Using the unnamed code with PBEsol, the density and elastic constant C44 were calculated for 9 crystals of space group R3. The table shows the results.

| crystal | density (g/cm³) | C44 (GPa) |
|---|---|---|
| Co3IrSi4 | 8.846 | 106 |
| LiTa2AgSe6 | 7.232 | 15 |
| LaLuSc2O6 | 6.469 | 71 |
| La4Y2O9 | 6.442 | 66 |
| YAlIn2O6 | 6.233 | 70 |
| ScGaO3 | 4.905 | 56 |
| Sc3InO6 | 4.854 | 78 |
| Li7BiO6 | 4.271 | 61 |
| Li7SbO6 | 3.422 | 71 |

Looking at the density column, the highest value belongs to Co3IrSi4 (8.846 g/cm³) and the lowest to Li7SbO6 (3.422 g/cm³). For these crystals, the elastic constant C44 does not follow the density in any clear way.